## Crystals of space group P6_3mc that contain selenium: band gap and formation energy

Here we collect calculated band gap and formation energy for 14 crystals of space group P6_3mc that contain selenium. The calculations used PBE and were run in GPAW 26.7.0. Unlike the other columns, the mean atomic mass follows from the chemical formula and needs no calculation.

| crystal | band gap (eV) | mean atomic mass (u) | formation energy (eV/atom) |
|---|---|---|---|
| Hg2SeS | 0.0 | 128 | -0.2091 |
| ZnHgSe2 | 0.0 | 106 | -0.4428 |
| Cd4Te3Se | 0.6 | 114 | -0.4948 |
| ZnCdSe2 | 0.6 | 84 | -0.6450 |
| ZnPbSeS | 0.7 | 96 | -0.5389 |
| MgCd2Se3 | 1.0 | 81 | -0.8356 |
| ZnSe | 1.2 | 72 | -0.7099 |
| MgCdSe2 | 1.3 | 74 | -0.9388 |
| Zn3Se2S | 1.3 | 64 | -0.7338 |
| Zn2SeS | 1.4 | 60 | -0.7534 |
| Cs6ZnSe4 | 1.5 | 107 | -1.0591 |
| MgZnSe2 | 1.6 | 62 | -0.9697 |
| Cs3K3ZnSe4 | 1.6 | 82 | -1.0561 |
| K6ZnSe4 | 1.7 | 56 | -1.0892 |

The band gap and the formation energy tend to move in opposite directions here: a larger band gap usually comes with a lower formation energy. Compare Zn3Se2S with MgCd2Se3. Although Zn3Se2S has the larger band gap (1.3 eV versus 1.0 eV), its formation energy of -0.7338 eV/atom is higher than the -0.8356 eV/atom of MgCd2Se3.